**Results for crystals that contain hafnium: effective hole mass, band gap and effective electron mass**

The table lists effective hole mass, band gap and effective electron mass for 13 crystals that contain hafnium, calculated with GLLB-SC in GPAW 26.7.0. The geometries of the crystals come from an earlier relaxation with PBE.

| crystal | hole mass (mₑ) | band gap (eV) | electron mass (mₑ) |
|---|---|---|---|
| HfSn3O8 (Pmmm) | 1.72 | 3.46 | 0.31 |
| HfGePb2N4 (Cm) | 0.99 | 3.33 | 0.64 |
| HfSnO4 (Cmmm) | 2.12 | 4.56 | 0.37 |
| HfSi5N8 (I-4) | 1.87 | 5.42 | 0.40 |
| HfPtGe (half-Heusler) | 0.28 | 1.37 | 0.81 |
| HfGeSn2O8 (Imm2) | 1.92 | 3.51 | 0.31 |
| HfSi4C5 (Cm) | 0.96 | 2.42 | 0.54 |
| Hf3SnC4 (P-43m) | 1.20 | 1.60 | 0.33 |
| Hf3SnO8 (P4/mmm) | 0.86 | 3.61 | 0.46 |
| Hf3N4 (Fd-3m) | 0.87 | 2.50 | 0.37 |
| Hf3SnO8 (Cmmm) | 2.24 | 5.38 | 0.57 |
| ZrHfS4 (P-4m2) | 0.49 | 1.93 | 0.53 |
| HfSi5C6 (P3m1) | 0.72 | 1.89 | 1.56 |

In band gap, the table spans from HfPtGe, at 1.37 eV, up to HfSi5N8, at 5.42 eV. As a rule, though not without exceptions, the band gap is larger for crystals whose effective hole mass is larger. The comparison of Hf3SnC4 with Hf3SnO8 (P4/mmm) runs against the tendency: the effective hole mass of Hf3SnC4 is larger (1.20 mₑ against 0.86 mₑ), whereas its band gap is smaller (1.60 eV against 3.61 eV). Likewise, HfSnO4 has the larger effective hole mass when set against HfSi5N8, at 2.12 mₑ versus 1.87 mₑ, while its band gap, at 4.56 eV, is smaller than the 5.42 eV of HfSi5N8. The mean band gap is 4.10 eV for the 5 crystals that contain oxygen and 2.56 eV for all other entries.